Listed here are the elastic constant C33, transverse speed of sound and formation energy of 11 crystals of space group R-3m. All values were obtained from MACE-MPA-0 calculations run in MACE 0.3.16.

| crystal | C33 (GPa) | transverse speed of sound (km/s) | formation energy (eV/atom) |
|---|---|---|---|
| YSc2Al2N5 | 446 | 5.165 | −1.51 |
| Ti2Nb2MoC5 | 491 | 5.127 | −0.54 |
| Y4AlN5 | 342 | 3.926 | −1.52 |
| CaZrP2 | 133 | 3.838 | −1.28 |
| Ga3In2N5 | 380 | 3.525 | 0.12 |
| MgZn4O5 | 299 | 3.402 | −1.71 |
| ZrHfO4 | 304 | 3.353 | −3.55 |
| ScGaCu2O4 | 341 | 2.984 | −1.97 |
| Ge2SeS | 90 | 2.564 | −0.20 |
| CaZrSb2 | 81 | 2.395 | −0.81 |
| Mn2CdFe4Ge | 212 | 2.162 | 0.17 |

On the whole, transverse speed of sound increases along with elastic constant C33: where the elastic constant C33 is higher, the transverse speed of sound is usually higher too. Exceptions exist, such as ScGaCu2O4 compared with CaZrP2. The elastic constant C33 of ScGaCu2O4 (341 GPa) is higher than that of CaZrP2 (133 GPa), but its transverse speed of sound (2.984 km/s) is lower than 3.838 km/s. The lowest elastic constant C33 is obtained for CaZrSb2 (81 GPa) and the highest elastic constant C33 for Ti2Nb2MoC5 (491 GPa). The 3 crystals that contain zirconium have a mean elastic constant C33 of 173 GPa. For the remaining crystals it is 325 GPa.